This file covers 13 crystals that contain platinum. Their density and mean nearest-neighbour distance are results of calculations with PET-MAD-S 1.6 in UPET, not measured values. Mean atomic masses are derived from the formulas and do not depend on the calculations.

| crystal | mean atomic mass (u) | density (g/cm³) | mean nearest-neighbour distance (Å) |
|---|---|---|---|
| Na2PtF6 (P-3m1) | 39.45 | 5.30 | 2.08 |
| Ba2PtH6 (Cmce) | 52.87 | 6.12 | 2.09 |
| Al3Pt2 (P-3m1) | 94.22 | 9.77 | 2.51 |
| Ga2Pt (P4/mmm) | 111.51 | 10.99 | 2.52 |
| MgZn2InPt2 (Imm2) | 110.01 | 11.11 | 2.68 |
| CuPt3 (Pmmm) | 162.20 | 18.54 | 2.71 |
| K2PtBr4 (P4/mmm) | 84.70 | 4.18 | 2.72 |
| Pt4Pb7Sb (R3) | 196.04 | 12.75 | 2.74 |
| PtIr (R-3m) | 193.65 | 21.78 | 2.74 |
| PdPtTe4 (P2_1/c) | 135.32 | 8.99 | 2.77 |
| LaPt5 (P6/mmm) | 185.72 | 16.52 | 2.77 |
| AuPt (P4/nmm) | 196.03 | 19.71 | 2.81 |
| LaInPt (P-62m) | 149.60 | 10.40 | 2.95 |

As a tendency, the mean atomic mass is higher for crystals whose mean nearest-neighbour distance is larger. LaInPt and Pt4Pb7Sb run against the tendency: with a mean nearest-neighbour distance of 2.95 Å against 2.74 Å, LaInPt has the larger mean nearest-neighbour distance, whereas its mean atomic mass, 149.60 u against 196.04 u, is lower.

K2PtBr4 and Ga2Pt also do not follow the tendency. The mean nearest-neighbour distance of K2PtBr4 is 2.72 Å and that of Ga2Pt is 2.52 Å, so K2PtBr4 has the larger mean nearest-neighbour distance. Its mean atomic mass, however, is 84.70 u, which is lower than the 111.51 u of Ga2Pt. Although their mean nearest-neighbour distance is almost equal, 2.71 Å for CuPt3 and 2.72 Å for K2PtBr4, the mean atomic mass differs markedly: 162.20 u against 84.70 u.